The following table gathers 9 crystals of two elements, together with their band gaps as calculated at the r2SCAN level in the unnamed code. All calculations start from structures that were relaxed with rVV10 in a previous step. Keep in mind that the mean atomic mass needs no calculation at all: the formula alone determines it.

| crystal | mean atomic mass (u) | band gap (eV) |
|---|---|---|
| SiC (zinc blende) | 20.0 | 1.730 |
| FeCl3 (R-3) | 40.5 | 1.509 |
| GeTe (R3m) | 100.1 | 0.727 |
| SnSe (Cmcm) | 98.8 | 0.684 |
| GeTe (rock salt) | 100.1 | 0.410 |
| Si2C3 (R-3m) | 18.4 | 0.000 |
| Ge2C3 (R3m) | 36.3 | 0.000 |
| GaAs (P6_3/mmc) | 72.3 | 0.000 |
| ZrTe2 (Pa-3) | 115.5 | 0.000 |

The band gap and the mean atomic mass do not appear to be related in any clear way for these crystals.